### Band gaps of crystals that contain germanium

For 13 crystals that contain germanium, the band gaps given here were computed at the PBE0@PBE level using GPAW. The crystal structures used here had previously been relaxed with rev-vdW-DF2. The mean atomic mass given in the table is derived from the composition alone.

```
crystal      structure  band gap (eV)  mean atomic mass (u)
GeSnTeSe        Pmc2_1           1.55                 99.48
GeBi3SbS7         P3m1           1.53                 87.15
Ge4Se3S         Cmc2_1           1.91                 69.94
ZnGeO2            C2/m           3.17                 42.50
Ge4Se3S           Pmm2           1.38                 69.94
Ge3Sn5O8            Cm           2.90                 58.71
GeSn3O4           P2_1           2.88                 61.59
GePbSeS             Pm           1.19                 97.72
Ge4Se3S             Pc           1.91                 69.94
PtGeO2            P4mm           2.49                 74.93
Ge8TeSe3S4          Cm           1.83                 67.11
Ge5Sn3TeSe7         Pm           1.64                 87.48
Ge4Se3S            P-1           1.93                 69.94
```

The band gap is largest for ZnGeO2 and smallest for GePbSeS, with values of 3.17 eV and 1.19 eV respectively. The mean atomic masses and band gaps broadly run against each other: where the mean atomic mass is higher, the band gap is mostly smaller. The trend does not hold for PtGeO2 and Ge8TeSe3S4. Although the mean atomic mass of PtGeO2 is higher (74.93 u compared with 67.11 u), its band gap of 2.49 eV is larger than the 1.83 eV of Ge8TeSe3S4. A second departure is seen for Ge5Sn3TeSe7 relative to Ge4Se3S (Pmm2): the mean atomic mass of Ge5Sn3TeSe7 is higher, 87.48 u versus 69.94 u, whereas its band gap is larger, 1.64 eV versus 1.38 eV. For the 4 entries that contain oxygen, the band gap averages 2.86 eV. The corresponding mean for the other entries is 1.65 eV.